## Computed bulk modulus, lattice parameter a and maximum zone-centre phonon frequency without LO shift for crystals of space group Pa-3

The 11 crystals of space group Pa-3 in the table below were treated with PET-OMat-S in UPET, and their calculated bulk modulus, lattice parameter a and maximum zone-centre phonon frequency without LO shift are listed.

| crystal | bulk modulus (GPa) | a (Å) | max. phonon at Γ, no LO shift (cm⁻¹) |
|---|---|---|---|
| AlSb | 45 | 7.6028 | 290.1 |
| GaAs | 56 | 7.0541 | 234.7 |
| AlAs | 64 | 7.0219 | 339.4 |
| CoSb2 | 99 | 6.2461 | 199.8 |
| RuTe2 | 113 | 6.4537 | 219.1 |
| NiAs2 | 117 | 5.7888 | 265.2 |
| PtAs2 | 139 | 6.0626 | 278.4 |
| RuSe2 | 140 | 5.9968 | 267.0 |
| RuS2 | 163 | 5.6503 | 416.5 |
| SnO2 | 188 | 5.1749 | 608.2 |
| GeO2 | 231 | 4.7677 | 657.4 |

- The bulk modulus broadly decreases as the lattice parameter a increases across the table.
- RuTe2 and CoSb2 depart from this pattern: with 6.4537 Å against 6.2461 Å, RuTe2 has the larger lattice parameter a, yet its bulk modulus of 113 GPa is higher than the 99 GPa found for CoSb2.
- The bulk modulus diminishes with each step down the group in the series RuS2 163 GPa, RuSe2 140 GPa, RuTe2 113 GPa, in which all other elements are kept the same.